## The Drude plasma energy, density and volume per atom of crystals of space group P4/mmm

For 6 crystals of space group P4/mmm, the Drude plasma energy, density and volume per atom come from calculations with PBEsol in VASP. The table collects them.

| crystal | Drude plasma energy (eV) | density (g/cm³) | volume per atom (Å³) |
|---|---|---|---|
| PtRu | 8.9 | 17.412 | 14.12 |
| InCu2Au | 8.5 | 12.103 | 15.05 |
| W3Mo | 7.7 | 17.195 | 15.63 |
| CuIr | 7.5 | 16.453 | 12.91 |
| In4CuAu | 7.4 | 9.121 | 21.84 |
| Ti3In | 3.4 | 6.110 | 17.56 |

In general, a higher Drude plasma energy goes with a higher density. InCu2Au and W3Mo go against this. InCu2Au has a higher Drude plasma energy (8.5 eV against 7.7 eV), yet its density is lower (12.103 g/cm³ against 17.195 g/cm³). The mean density is 9.111 g/cm³ for the 3 crystals that contain indium, and 17.020 g/cm³ for the others. PtRu has the highest density in the table, 17.412 g/cm³. Ti3In has the lowest, 6.110 g/cm³. A similar Drude plasma energy does not mean a similar density. CuIr has 7.5 eV and In4CuAu has 7.4 eV, but their densities are 16.453 g/cm³ and 9.121 g/cm³.